The following table reports calculated values of the distance to the site's neighbours and change in volume per atom for 8 point defects in crystals that contain nitrogen, obtained at the SevenNet-l3i5 level in SevenNet.

| crystal | crystal structure | defect | mean distance to neighbours (Å) | change in volume (%) |
|---|---|---|---|---|
| V3Al3N8 | R3 | 6.25% C | 1.8549 | 1.01 |
| Al3InN4 | P-43m | Cd-doped, cell of 32 atoms | 2.2039 | 0.76 |
| TaNO | P2_1/c | F-doped, cell of 24 atoms | 2.2075 | 0.30 |
| GaN | wurtzite | S-doped, cell of 36 atoms | 2.2503 | 3.24 |
| BaHfN2 | P4/nmm | In-doped, cell of 32 atoms | 2.3029 | 0.78 |
| Zr3InN2 | P6_3/mmc | C-doped, cell of 36 atoms | 2.3124 | 0.44 |
| Al3As2N | I-4m2 | O-doped, cell of 30 atoms | 2.3254 | -3.65 |
| ScN | rock salt | S-doped, cell of 32 atoms | 2.4309 | 3.30 |

No consistent connection between the distance to the site's neighbours and the change in volume per atom emerges from these data.